Crystals of three elements: density of states near the Fermi level and volume per atom

The table lists the density of states near the Fermi level and volume per atom of 20 crystals of three elements. All values were calculated with PBE in VASP 6.6.1.

\begin{tabular}{lrr}
\hline
crystal & DOS within 0.2 eV of the Fermi level (states/eV per atom) & volume per atom (Å³) \\
\hline
Pt5SnPb (P4/mmm) & 0.283 & 18.62 \\
SmGa3Ag (I-4m2) & 1.807 & 20.72 \\
TiNbO4 (Imm2) & 0.588 & 18.47 \\
Ru2ReSi (Heusler) & 1.362 & 13.90 \\
AgInTe2 (R3m) & 0.193 & 35.23 \\
Fe6NiPt (P4/mmm) & 0.915 & 12.39 \\
Zr2CoAg (Amm2) & 0.868 & 18.60 \\
Ir6Si2Ge (P-6) & 1.010 & 14.59 \\
NbMoO4 (Cmmm) & 0.570 & 11.58 \\
AlAgAu4 (P-6m2) & 0.292 & 17.57 \\
Nb2V4N3 (C2/m) & 0.574 & 11.57 \\
Mn4PdPt (R-3m) & 0.859 & 17.01 \\
Mg2Cu3O5 (R3m) & 0.742 & 11.86 \\
MgZnTe2 (P4/mmm) & 0.363 & 25.44 \\
CoNi2Pt (R-3m) & 1.243 & 12.40 \\
Ta4VC5 (I4/mmm) & 0.421 & 10.88 \\
ZrNbAu2 (Amm2) & 1.127 & 18.79 \\
WTeSe6 (R-3) & 0.592 & 25.47 \\
WSi2C3 (P3m1) & 0.272 & 11.31 \\
InAgAu4 (P-6m2) & 0.297 & 18.86 \\
\hline
\end{tabular}

- The volume per atom ranges from 10.88 Å³ for Ta4VC5 to 35.23 Å³ for AgInTe2.
- The volume per atom varies without a clear pattern as the density of states near the Fermi level changes.
- Split the table into the 3 crystals that contain tellurium and the rest. The mean volume per atom is 28.71 Å³ for the first group and 15.24 Å³ for the second.